Table of electron affinity, ionisation energy and band gap for films with (110) faces that contain phosphorus

We list 12 films with (110) faces that contain phosphorus in the table below. Each row shows the electron affinity, ionisation energy and band gap of one crystal. These values were computed with PBE in VASP 6.6.1. All structures had already been relaxed with PBEsol. This is a different method from the one used for the values.

```
crystal       crystal structure                    film  electron affinity (eV)  ionisation energy (eV)  band gap (eV)
ScPO4(110)             I4_1/amd                   9.3 Å                     3.6                   7.847          4.280
Mg2P2O7(110)               C2/m                  15.0 Å                     2.3                   7.332          5.017
BP(110)             zinc blende                   6.4 Å                     5.1                   5.752          0.622
AlP(110)                      –  10 Å, P at the surface                     4.7                   5.733          1.001
CdGeP2(110)               I-42d                   6.1 Å                     4.8                   5.418          0.613
ZnGeP2(110)               I-42d                   5.8 Å                     5.2                   5.354          0.198
GaInP2(110)               I-42d                   6.0 Å                     4.7                   5.294          0.593
GaP(110)            zinc blende                  13.5 Å                     4.3                   5.287          0.942
InP(110)            zinc blende                   8.3 Å                     3.9                   5.218          1.326
Al3Sb2P(110)             Cmc2_1                  12.5 Å                     3.9                   5.135          1.243
In2AsP(110)               I-42d                   8.4 Å                     4.0                   5.045          1.094
YInP2(110)                    –   8 Å, Y at the surface                     3.8                   4.414          0.566
```

No crystal in the table has an electron affinity above that of ZnGeP2(110), which is 5.2 eV. None has an electron affinity below that of Mg2P2O7(110), which is 2.3 eV. In most cases, the crystal with the larger electron affinity has the smaller band gap. AlP(110) and YInP2(110) form an exception. AlP(110) has the larger electron affinity of the two, with 4.7 eV against 3.8 eV. Its band gap, however, is larger, with 1.001 eV against 0.566 eV.